**Mean nearest-neighbour distance and band gap for a set of films with (100) faces that contain phosphorus**

This table gives calculated mean nearest-neighbour distance and band gap for 10 films with (100) faces that contain phosphorus. The method is PBE, and the calculations were done in VASP 6.6.1.

```
crystal           crystal structure    film  mean nearest-neighbour distance (Å)  band gap (eV)
Al2GaAs2P(100)                I-4m2   4.0 Å                               2.3699          1.823
GaBP2(100)                    P-4m2  12.3 Å                               2.1145          0.000
Al2Ga3As3P2(100)               Imm2   6.0 Å                               2.4028          0.420
ZrCoP2(100)                  P4/nmm   5.4 Å                               2.3731          0.000
Al5As4P(100)                   Imm2   6.0 Å                               2.4247          0.318
BaFe2P2O8(100)                  P-1   4.0 Å                               1.7039          0.838
AlGa2P3(100)                 Cmc2_1  17.5 Å                               2.3615          1.587
Ga2In3As4P(100)                Imm2   8.4 Å                               2.5370          0.873
In3SbAsP(100)                  Imm2  11.1 Å                               2.6567          0.425
In5As4P(100)                  I-4m2   4.3 Å                               2.5958          1.447
```

Knowing the band gap of a crystal here says little about its mean nearest-neighbour distance.